**A data brief on crystals of two elements: electron–phonon coupling constants**

We calculated the electron–phonon coupling constants of 16 crystals of two elements with PBEsol, using the unnamed plane-wave code. The results are summarized in the table. The mean atomic mass comes from the formula of each crystal rather than from the calculations.

| crystal | structure | electron–phonon coupling λ | mean atomic mass (u) |
|---|---|---|---|
| NbSi2 | I4/mmm | 0.31 | 50 |
| TiMo3 | Fm-3m | 0.34 | 84 |
| Cu3Si | I4/mmm | 0.24 | 55 |
| MgCu2 | cubic Laves | 0.23 | 50 |
| LuPt3 | Cu3Au type | 0.28 | 190 |
| HfAu2 | I4/mmm | 0.40 | 191 |
| CuPt3 | I4/mmm | 0.46 | 162 |
| Li3In2 | R-3m | 0.31 | 50 |
| Nb2C | Pnnm | 0.31 | 66 |
| BaAl4 | I4/mmm | 0.30 | 49 |
| WMo | Fd-3m | 0.33 | 140 |
| PdPt3 | I4/mmm | 0.45 | 173 |
| WMo | CsCl type | 0.35 | 140 |
| NbMo3 | Cmmm | 0.29 | 95 |
| Au5Pt3 | R-3m | 0.15 | 196 |
| Al5Cu | C2/m | 0.47 | 33 |

Across these entries, the electron–phonon coupling constant and the mean atomic mass vary without an evident pattern between them. Of all entries, Au5Pt3 shows the smallest electron–phonon coupling constant, 0.15, while Al5Cu shows the largest, 0.47.